### Band gap and ionisation energy of films that contain selenium

In the table, 8 films that contain selenium are given with their band gap and ionisation energy, which were obtained from HSEsol calculations in VASP. The calculations were done on structures that had previously been relaxed with LDA.

```
crystal          crystal structure                    film  band gap (eV)  ionisation energy (eV)
TlBiTeSe(11-20)                R3m                   4.3 Å          1.750                   5.164
Cd2TeSe(11-20)                P3m1                   6.6 Å          2.569                   6.155
Sc2GeTe3Se(010)               Imm2                   8.6 Å          0.746                   4.670
Hg2TeSe(11-20)                P3m1                   6.6 Å          1.768                   5.787
Fe3Se2S4(001)                    –  8 Å, Se at the surface          1.865                   5.838
CdSe(10-10)               wurtzite                   3.7 Å          2.668                   6.102
CdHgSeS(11-20)                 R3m                   8.4 Å          1.892                   6.176
MgSnSeS(11-20)                 R3m                   5.9 Å          2.262                   5.307
```

A tendency can be seen for the ionisation energy to be higher in crystals whose band gap is larger. An exception is found for CdSe(10-10) and CdHgSeS(11-20): the band gap of CdSe(10-10) is larger (2.668 eV against 1.892 eV), yet its ionisation energy is lower (6.102 eV against 6.176 eV). The largest band gap in the table is found for CdSe(10-10) (2.668 eV), the smallest for Sc2GeTe3Se(010) (0.746 eV).